**Calculated lattice parameter b, lattice parameter a and net spin moment per atom of crystals of space group P2_12_12_1 that contain fluorine**

Calculated with PBE+U in VASP, the lattice parameter b, lattice parameter a and net spin moment per atom of 6 crystals of space group P2_12_12_1 that contain fluorine are collected in the table below. The column of mean atomic mass needs no calculation, since it follows from the formula.

<table>
<tr><th>crystal</th><th>b (Å)</th><th>mean atomic mass (u)</th><th>a (Å)</th><th>net moment per atom (μB)</th></tr>
<tr><td>EuInF5</td><td>7.19</td><td>51.68</td><td>4.89</td><td>1.00</td></tr>
<tr><td>BaMnF5</td><td>5.79</td><td>41.04</td><td>5.40</td><td>0.57</td></tr>
<tr><td>SrMnF5</td><td>5.61</td><td>33.94</td><td>5.30</td><td>0.57</td></tr>
<tr><td>BaCrF5</td><td>5.80</td><td>40.62</td><td>5.19</td><td>0.43</td></tr>
<tr><td>CoSnF4</td><td>6.76</td><td>42.27</td><td>6.72</td><td>0.00</td></tr>
<tr><td>BaFeF5</td><td>5.78</td><td>41.17</td><td>5.28</td><td>0.00</td></tr>
</table>

In general, a larger lattice parameter b goes with a higher mean atomic mass in this table. The tendency does not hold for BaCrF5 and BaFeF5. Of the two, BaCrF5 has the larger lattice parameter b (5.80 Å against 5.78 Å), while its mean atomic mass is lower: 40.62 u against 41.17 u. On average, the lattice parameter b is 5.79 Å for the 3 crystals that contain barium and 6.52 Å for the rest. The largest lattice parameter b in the table belongs to EuInF5 (7.19 Å), the smallest to SrMnF5 (5.61 Å).